# Table of minimum direct gap, effective hole mass and birefringence for crystals of four elements

For this exercise we computed the minimum direct gap, effective hole mass and birefringence of 8 crystals of four elements with LDA, using VASP, and collected the results in the following table. All calculations start from structures that were relaxed with r2SCAN in a previous step.

```
crystal             minimum direct gap (eV)  hole mass (mₑ)  birefringence, extraordinary less ordinary index
CaGaAsO (P6_3mc)                       1.50             0.2                                           −0.8443
Ba2TaAsO6 (Fm-3m)                      2.28             0.3                                            0.0000
BaYSe2F (P4/mmm)                       1.65             0.4                                           −0.3993
Ba2CdSe2F2 (P-4m2)                     1.68             0.8                                           −0.2485
Ca2TaAlO6 (Fm-3m)                      3.49             1.1                                            0.0000
Sr3HfTiO7 (I4mm)                       2.05             1.4                                           −0.0287
Zn2SiSnO6 (R3)                         2.18             2.3                                           −0.0289
HfZn2SiO6 (R3)                         3.44             2.9                                           −0.0329
```

Crystals with a larger minimum direct gap tend to have a higher birefringence as well. You can see an exception in HfZn2SiO6 and Sr3HfTiO7: HfZn2SiO6 has the larger minimum direct gap of the two, 3.44 eV compared with 2.05 eV, and still its birefringence (-0.0329) is lower than that of Sr3HfTiO7 (-0.0287).